This entry collects the distance to the site's neighbours and substitution energy of 18 point defects in crystals that contain germanium. The values are results of PET-MAD-S 1.6 calculations performed with UPET.

| crystal | crystal structure | defect | mean distance to neighbours (Å) | substitution energy (eV) |
|---|---|---|---|---|
| SiGeSn2O8 | Imm2 | Al-doped, cell of 48 atoms | 1.9206 | -2.433 |
| PdIrGe | P-62m | Si-doped, cell of 27 atoms | 2.5222 | -0.868 |
| GaGeSbTe4 | – | Sn-doped, sheet, cell of 28 atoms | 2.9181 | -0.490 |
| Si4Ge3Sn4C5 | Pm | N-doped, cell of 32 atoms | 2.1684 | -0.477 |
| WSiGe | Amm2 | Ga-doped, cell of 24 atoms | 2.7009 | -0.351 |
| Si4Ge3C | P-43m | Al-doped, cell of 32 atoms | 2.0572 | -0.200 |
| SiGe2 | C2/m | Ga-doped, +0.5% biaxial strain in the (001) plane, cell of 36 atoms | 2.4229 | -0.132 |
| Hf4Co7Ge6 | Im-3m | Zr-doped, cell of 34 atoms | 2.7859 | -0.131 |
| Si4GeC3 | Amm2 | In-doped, cell of 32 atoms | 2.2767 | -0.084 |
| SiGe4Sn3 | Cm | In-doped, cell of 32 atoms | 2.6359 | 0.070 |
| Si2Ge3Sn | P3m1 | S-doped, cell of 24 atoms | 2.6291 | 0.388 |
| NaAlGe | P4/nmm | Bi-doped, cell of 24 atoms | 2.8723 | 0.426 |
| Mo3Ge | Pm-3n | W-doped, cell of 32 atoms | 2.8694 | 0.437 |
| SiGe7 | Amm2 | P-doped, cell of 32 atoms | 2.4388 | 0.462 |
| Pd5GeSn | P4/mmm | Cd-doped, cell of 28 atoms | 2.8549 | 0.481 |
| LaCu2Ge2 | I4/mmm | Zn-doped, cell of 25 atoms | 2.4713 | 0.666 |
| Sc2AgGeN4 | P-6m2 | In-doped, cell of 32 atoms | 2.2314 | 4.371 |
| Si3GeO8 | Cmmm | In-doped, cell of 24 atoms | 2.0506 | 6.746 |

The substitution energy and the distance to the site's neighbours do not appear to be related in any systematic way here.